The table lists the calculated lattice parameter a and lattice parameter b of 8 crystals of space group P2/m that contain sulfur, obtained with MACE-MPA-0+D3(BJ) in MACE 0.3.16.

| crystal | a (Å) | b (Å) |
|---|---|---|
| Bi4Te3S3 | 7.148 | 4.1856 |
| HfSnSe2S2 | 5.900 | 3.7178 |
| HfPtSe2S2 | 5.907 | 3.6595 |
| ZrPtS4 | 5.683 | 3.6251 |
| HfPtS4 | 5.739 | 3.5925 |
| TiPtSe2S2 | 5.599 | 3.5245 |
| HfTiS4 | 5.766 | 3.4897 |
| TiPtS4 | 5.645 | 3.4841 |

Among these crystals, Bi4Te3S3 has the largest lattice parameter a, at 7.148 Å, and TiPtSe2S2 the smallest lattice parameter a, at 5.599 Å. Where the lattice parameter b is larger, the lattice parameter a is mostly larger as well.

One exception is ZrPtS4, whose lattice parameter b (3.6251 Å) is larger than that of HfTiS4 (3.4897 Å) while its lattice parameter a (5.683 Å) is smaller than that of HfTiS4 (5.766 Å). Crystals that contain platinum (5 in the table) average 5.715 Å in lattice parameter a, the others 6.271 Å.